The table below lists the electron affinity, band gap and ionisation energy of 12 films that contain bromine, as calculated with PBE0@PBE in GPAW 26.7.0. All structures were first relaxed with r2SCAN, and the calculations were then performed on them.

| crystal | crystal structure | film | electron affinity (eV) | band gap (eV) | ionisation energy (eV) |
|---|---|---|---|---|---|
| RbBrO3(11-20) | R3m | 6.1 Å | 1.237 | 6.85 | 8.1 |
| K2HBrO(100) | P2_1/m | 12.6 Å | 0.559 | 5.67 | 6.2 |
| RbBr(110) | rock salt | 7.4 Å | 1.195 | 5.39 | 6.6 |
| Rb2SnBr6(111) | Fm-3m | 6.1 Å | 4.024 | 3.61 | 7.6 |
| BaBr2(001) | Pnma | 9.9 Å | 1.371 | 6.43 | 7.8 |
| Cs2SnBr6(111) | Fm-3m | 18.7 Å | 4.141 | 3.36 | 7.5 |
| Na3BrCl2(110) | I4/mmm | 8.6 Å | 1.186 | 6.66 | 7.8 |
| Mg4PBr5(10-10) | P-62m | 13.6 Å | 2.669 | 3.93 | 6.6 |
| CsCdBr3(10-10) | P6_3/mmc | 6.6 Å | 1.830 | 5.11 | 6.9 |
| SrBrF(100) | P4/nmm | 4.2 Å | 1.687 | 6.64 | 8.3 |
| H4BrN(110) | P-43m | 8.4 Å | 1.176 | 5.60 | 6.8 |
| PbSbS2Br(100) | C2/m | 13.7 Å | 3.808 | 2.39 | 6.2 |

As the band gap increases, the electron affinity mostly decreases. Not every pair follows this pattern. For RbBrO3(11-20) the band gap is 6.85 eV and for K2HBrO(100) it is 5.67 eV, so RbBrO3(11-20) has the larger band gap, yet the electron affinity of RbBrO3(11-20), 1.237 eV, is larger than the 0.559 eV of K2HBrO(100). Another case that does not follow the tendency concerns SrBrF(100) and RbBr(110). SrBrF(100) has the larger band gap of the two (6.64 eV compared with 5.39 eV), whereas its electron affinity is larger, at 1.687 eV compared with 1.195 eV for RbBr(110). The electron affinity ranges from 0.559 eV for K2HBrO(100) to 4.141 eV for Cs2SnBr6(111).